**Table of Sommerfeld coefficient, maximum lasting d-shell moment and maximum instantaneous d-shell moment for crystals of space group R-3m**

Below are the Sommerfeld coefficient, maximum lasting d-shell moment and maximum instantaneous d-shell moment of 9 crystals of space group R-3m. They were calculated with PBEsol+DMFT. The program was w2dynamics. The structures used here were not relaxed with the same method. Their relaxation had been done with r2SCAN. The DMFT results are for the paramagnetic state at 600 K. Mean atomic mass comes directly from the formula. The calculations do not produce it.

| crystal | Sommerfeld coefficient γ (mJ/(K²·mol of atoms)) | mean atomic mass (u) | max. lasting moment of a d shell (μB) | max. instantaneous moment of a d shell (μB) |
|---|---|---|---|---|
| ZrFe6Ge4 | 25.1 | 65.2 | 1.61 | 2.241 |
| Zr2V2C3N | 1.7 | 41.8 | 0.33 | 1.786 |
| NbVC2 | 1.2 | 42.0 | 0.16 | 1.752 |
| Ta3Mo2 | 1.8 | 146.9 | 0.04 | 1.712 |
| NiCuO2 | 9.1 | 38.6 | 1.40 | 1.670 |
| Ti2Co3Pt3 | 3.4 | 107.2 | 0.49 | 1.592 |
| Al4CoIr2 | 1.7 | 78.8 | 0.26 | 1.375 |
| RhIr | 3.1 | 147.6 | 0.11 | 1.292 |
| CuPtO2 | 3.8 | 72.7 | 0.52 | 0.954 |

Crystals with a larger maximum lasting d-shell moment mostly have a larger Sommerfeld coefficient as well. Zr2V2C3N and RhIr form an exception. Zr2V2C3N has the larger maximum lasting d-shell moment of the two, with 0.33 μB against 0.11 μB. Its Sommerfeld coefficient, however, is smaller, with 1.7 mJ/(K²·mol of atoms) against 3.1 mJ/(K²·mol of atoms). Among these crystals, the Sommerfeld coefficient is largest for ZrFe6Ge4 (25.1 mJ/(K²·mol of atoms)). It is smallest for NbVC2 (1.2 mJ/(K²·mol of atoms)).